**Survey of formation energy, mean nearest-neighbour distance and minimum optical phonon frequency across crystals of space group P3m1 that contain selenium**

This section reports calculated formation energy, mean nearest-neighbour distance and minimum optical phonon frequency for 11 crystals of space group P3m1 that contain selenium. All values come from PBE calculations carried out in the unnamed code.

| crystal | formation energy (eV/atom) | mean nearest-neighbour distance (Å) | min. optical phonon at Γ (cm⁻¹) |
|---|---|---|---|
| FeCuSeO | -0.395 | 2.0949 | 65 |
| Zn4SeS3 | -0.782 | 2.3694 | 49 |
| Be3HgSeS3 | -0.664 | 2.1802 | 39 |
| Zn3Te2Se | -0.523 | 2.5769 | 39 |
| HgSn2Te2Se | -0.215 | 3.0640 | 38 |
| Mg4Te3Se | -0.960 | 2.7279 | 31 |
| Zn3HgSe2S2 | -0.576 | 2.4420 | 23 |
| ZnHg2SeS2 | -0.325 | 2.5151 | 23 |
| Sn2PbTe2Se | -0.373 | 3.1111 | 21 |
| Mg2Hg2TeSe3 | -0.640 | 2.6627 | 19 |
| HgPbTeSe | -0.251 | 2.8378 | 16 |

Taken as a whole, the table suggests that a lower minimum optical phonon frequency usually accompanies a larger mean nearest-neighbour distance. One departure from the trend involves HgSn2Te2Se and Mg2Hg2TeSe3. The mean nearest-neighbour distance is 3.0640 Å for HgSn2Te2Se and 2.6627 Å for Mg2Hg2TeSe3, whereas the minimum optical phonon frequency is 38 cm⁻¹ and 19 cm⁻¹ respectively, so the minimum optical phonon frequency of HgSn2Te2Se is higher despite its larger mean nearest-neighbour distance.